**Band gaps of crystals that contain lithium: calculated values**

Scope: 11 crystals that contain lithium. Quantities: band gaps. Method: LDA, run in GPAW. Structures: relaxed in advance with PBEsol, not with the method used for these values. The mean atomic mass is given for reference. It comes from the formula, not from the calculations.

```
crystal	structure	mean atomic mass (u)	band gap (eV)
Li4Mg2SiGeO8	Pm	19.1	4.2
KLiTa2O6	C2	50.4	4.2
Li4GeO4	P-1	18.3	4.0
LiGaO2	P4_12_12	27.2	3.3
LiO	Pnma	11.5	1.9
LiRhO2	R-3m	35.5	1.3
LiInSe2	R-3m	69.9	0.7
KLiBi2O6	R32	56.0	0.3
LiPdPt3	P2_1/m	139.7	0.0
LiAgIr2O6	R3	59.5	0.0
LiScI2N2	P2_1/c	55.6	0.0
```

Most crystals with a higher mean atomic mass show a smaller band gap. KLiTa2O6 departs from the tendency relative to LiO: a higher mean atomic mass (50.4 u against 11.5 u) with a larger band gap (4.2 eV against 1.9 eV).